Table of Poisson's ratio, Young's modulus, volume per atom and transverse speed of sound: crystals that contain potassium

This table holds Poisson's ratio, Young's modulus, volume per atom and transverse speed of sound of 9 crystals that contain potassium. Each value is a SevenNet-l3i5 result from SevenNet.

```
crystal            structure  Poisson's ratio  Young's modulus (GPa)  volume per atom (Å³)  transverse speed of sound (km/s)
RbKNb2O6              P4/mmm           0.2472                 261.69                  13.6                             4.590
KAlRu2O6                Imm2           0.3574                 161.16                  11.3                             3.334
KCeRu2O6              P4/mmm           0.3772                 142.84                  12.4                             2.848
KMgF3       cubic perovskite           0.2335                 105.97                  13.3                             3.781
K2TaNbS6              P4/mmm           0.3145                  83.74                  23.1                             2.852
RbK3Ta4O12                C2           0.3230                  72.72                  16.6                             2.214
K2CaF4                I4/mmm           0.2634                  51.72                  19.3                             2.929
K4ZrHfF12                 C2           0.3137                  45.06                  15.1                             2.073
KInSe2                  R-3m           0.3023                  39.64                  28.2                             1.820
```

The Young's modulus ranges from 39.64 GPa for KInSe2 to 261.69 GPa for RbKNb2O6. Crystals with a higher transverse speed of sound mostly have a higher Young's modulus as well. Against the trend, K2CaF4 has a higher transverse speed of sound than KCeRu2O6, 2.929 km/s against 2.848 km/s, and a Young's modulus that is lower, 51.72 GPa against 142.84 GPa. Split the table into the 4 crystals that contain oxygen and the rest. The mean Young's modulus is 159.60 GPa in the first group and 65.23 GPa in the second. Calculations of this kind do not show whether all these crystals can be made. Some exist only on paper.